### Calculated formation energy, volume per atom and density: crystals that contain tin

For 15 crystals that contain tin, we calculated the formation energy, volume per atom and density with r2SCAN, using the unnamed code. The results are collected in the table. The mean atomic mass in the table is not a result of the calculations. It follows directly from the chemical formula.

| crystal | formation energy (eV/atom) | mean atomic mass (u) | volume per atom (Å³) | density (g/cm³) |
|---|---|---|---|---|
| SiGe2SnO8 (C2) | -1.98 | 35.0 | 15.16 | 3.8 |
| SiGe6Sn (Pm) | 0.06 | 72.8 | 23.84 | 5.1 |
| Sr2TiSnO6 (Fm-3m) | -2.96 | 43.8 | 12.65 | 5.7 |
| CdCu2SnTe4 (Aem2) | -0.22 | 108.6 | 30.43 | 5.9 |
| CaLa3Sn2 (P-3m1) | -0.68 | 115.7 | 32.01 | 6.0 |
| Cu2GeSnO6 (R3) | -1.27 | 41.4 | 10.28 | 6.7 |
| Hf2TiSnO8 (P2) | -3.14 | 54.3 | 13.30 | 6.8 |
| GaIn2Sn3 (I-4m2) | 0.12 | 109.2 | 25.97 | 7.0 |
| Ti4Fe8SnC3 (Pm-3m) | 0.63 | 49.6 | 10.64 | 7.7 |
| LiRuSn4 (I4/mcm) | -0.23 | 97.1 | 20.71 | 7.8 |
| AuPdSn8 (C222) | -0.06 | 125.3 | 24.78 | 8.4 |
| Ag2Sn (R-3m) | 0.12 | 111.5 | 20.20 | 9.2 |
| NiAg2Sn (Pm) | 0.10 | 98.3 | 16.86 | 9.7 |
| Au5PdSn6 (P-3m1) | -0.20 | 150.3 | 22.40 | 11.1 |
| AgAuSn (R3m) | 0.08 | 141.2 | 20.46 | 11.5 |

The volume per atom ranges from 10.28 Å³ for Cu2GeSnO6 to 32.01 Å³ for CaLa3Sn2. The volume per atom and the mean atomic mass tend to move together in this table, although not every pair of crystals follows the pattern. CdCu2SnTe4 and AgAuSn go against this tendency. The volume per atom is 30.43 Å³ for CdCu2SnTe4 and 20.46 Å³ for AgAuSn, so it is larger for CdCu2SnTe4, but the mean atomic mass of CdCu2SnTe4 is lower: 108.6 u compared with 141.2 u.